You'll find 9 point defects in crystals that contain tungsten listed below together with their outward shift of the neighbours and maximum shift of a host atom, each calculated with MACE-MPA-0+D3(BJ) using MACE 0.3.16.

| crystal | crystal structure | defect | mean outward shift of neighbours (Å) | max. shift of a host atom (Å) |
|---|---|---|---|---|
| W2TeSeS2 | P3m1 | Te vacancy, cell of 23 atoms | -0.11 | 0.136 |
| WMoS4 | P-3m1 | Mo-on-W antisite, cell of 48 atoms | 0.00 | 0.035 |
| W4TeSe7 | Pm | Te-on-Se antisite (site 7 of 7), cell of 24 atoms | 0.04 | 0.058 |
| W2Se3S | P3m1 | W vacancy (next to 6 Se), cell of 23 atoms | -0.11 | 0.150 |
| W3MoSe8 | Pmm2 | W vacancy (site 1 of 3), cell of 23 atoms | -0.10 | 0.275 |
| WS2 | P6_3/mmc | W vacancy, cell of 23 atoms | -0.09 | 0.087 |
| WMo3Te2Se3S3 | Pm | Te vacancy (next to 1 Mo and 2 W), cell of 23 atoms | -0.13 | 0.188 |
| WMo3S8 | Pmm2 | S vacancy (site 1 of 4), cell of 23 atoms | 0.00 | 0.083 |
| WSe2 | P6_3/mmc | W vacancy, −1.2% biaxial strain in the (0001) plane, cell of 23 atoms | -0.12 | 0.154 |

The outward shift of the neighbours is largest for the Te-on-Se antisite in W4TeSe7, at 0.04 Å, and smallest for the Te vacancy in WMo3Te2Se3S3, at -0.13 Å. In most cases a larger outward shift of the neighbours goes with a smaller maximum shift of a host atom, although there are exceptions. Take the W vacancy in W3MoSe8 and the W vacancy in WSe2, which do not fit: the outward shift of the neighbours of the W vacancy in W3MoSe8 is larger (-0.10 Å, against -0.12 Å for the W vacancy in WSe2), whilst its maximum shift of a host atom is larger (0.275 Å, against 0.154 Å). If you take the 6 crystals that contain selenium, their mean outward shift of the neighbours comes to -0.09 Å, against -0.03 Å for the remainder.